This table holds calculated effective electron mass and band gap for 7 crystals that contain tin. The method was PBE, and the program was CP2K. The structures used here had been relaxed with rev-vdW-DF2. Mean atomic masses come from the formulas, not from the calculations.

```
crystal    structure  mean atomic mass (u)  electron mass (mₑ)  band gap (eV)
SrSn3O4           Cm                  63.5                0.67            0.8
PtSnP2Se6         C2                  85.0                0.54            0.6
BaSn3O4           Cm                  69.7                0.51            0.8
MgSnO2        P4/nmm                  43.8                0.42            1.8
CaSnO2          P4mm                  47.7                0.37            1.5
GeSnS2        Pmc2_1                  63.9                0.33            0.9
Sn4Se3S           Pm                  93.0                0.16            0.6
```

For the 4 crystals that contain oxygen, the band gap averages 1.2 eV. The remaining crystals average 0.7 eV. Crystals with a larger band gap mostly have a lower mean atomic mass. The tendency fails for GeSnS2 and SrSn3O4: band gap 0.9 eV against 0.8 eV, mean atomic mass 63.9 u against 63.5 u. The crystal with the larger band gap, GeSnS2, has the higher mean atomic mass. The band gaps from PBE usually fall short of measured ones.